Here are 10 crystals that contain oxygen with their density, band gap and effective electron mass. The values come from r2SCAN calculations run in VASP.

\begin{tabular}{lrrrr}
\hline
crystal & structure & density (g/cm³) & band gap (eV) & electron mass (mₑ) \\
\hline
LaNb2AlO8 & Cm & 4.59 & 3.40 & 1.3 \\
Zr2HfTiO8 & C222 & 5.50 & 3.43 & 0.9 \\
Zr3HfO8 & P-42m & 7.16 & 4.68 & 0.9 \\
VAg3O4 & I-42m & 5.99 & 0.82 & 0.7 \\
YGaCu2O4 & Imm2 & 5.52 & 1.51 & 0.6 \\
Ca2SO & Pmma & 2.89 & 1.44 & 0.6 \\
TiSn3O8 & P3m1 & 2.66 & 3.12 & 0.5 \\
ZrSnPb2O6 & Amm2 & 8.38 & 2.96 & 0.5 \\
Cs3KP2O6F2 & Pmn2\_1 & 3.84 & 5.38 & 0.5 \\
YGaO3 & P6\_3/mmc & 5.53 & 3.22 & 0.4 \\
\hline
\end{tabular}

The density runs from 2.66 g/cm³ for TiSn3O8 up to 8.38 g/cm³ for ZrSnPb2O6. Within this table, knowing the band gap doesn't help much in guessing the density. Splitting the table: 3 crystals contain zirconium, and their mean density is 7.01 g/cm³, against 4.43 g/cm³ for the remaining ones.